## Point defects in crystals that contain silicon: density of states near the Fermi level and outward shift of the neighbours

This table covers 8 point defects in crystals that contain silicon and gives density of states near the Fermi level and outward shift of the neighbours for each. The values come from r2SCAN calculations run in the unnamed code.

| crystal | crystal structure | defect | DOS within 0.4 eV of the Fermi level (states/eV per atom) | mean outward shift of neighbours (Å) |
|---|---|---|---|---|
| Pd5PtSi2Ge | Pm | Ge-on-Pd antisite (site 5 of 5), cell of 27 atoms | 0.2 | 0.040 |
| TiNbSi4 | F222 | Ti-on-Nb antisite, cell of 36 atoms | 0.3 | -0.023 |
| SiGeSn2 | P3m1 | Sn-on-Ge antisite (next to 1 Ge and 3 Sn), cell of 32 atoms | 0.1 | 0.112 |
| TaSi2 | P6_222 | Si vacancy, cell of 26 atoms | 0.3 | -0.031 |
| Ba5Si3 | P4/ncc | Si vacancy (next to 1 Si), cell of 31 atoms | 0.5 | -0.020 |
| WSiC2 | R3m | C vacancy (3-fold site), cell of 27 atoms | 0.3 | -0.182 |
| CoNiPtSi3 | R3m | Pt-on-Ni antisite, cell of 24 atoms | 0.5 | 0.114 |
| Si3GeSn2C4 | P3m1 | C vacancy (next to 3 Si and 1 Sn), cell of 39 atoms | 0.1 | -0.043 |

No clear link between outward shift of the neighbours and density of states near the Fermi level appears here. The outward shift of the neighbours of the Sn-on-Ge antisite in SiGeSn2 is 0.112 Å, that of the Pt-on-Ni antisite in CoNiPtSi3 is 0.114 Å, nearly the same. The density of states near the Fermi level is 0.1 states/eV per atom for the Sn-on-Ge antisite in SiGeSn2 but 0.5 states/eV per atom for the Pt-on-Ni antisite in CoNiPtSi3.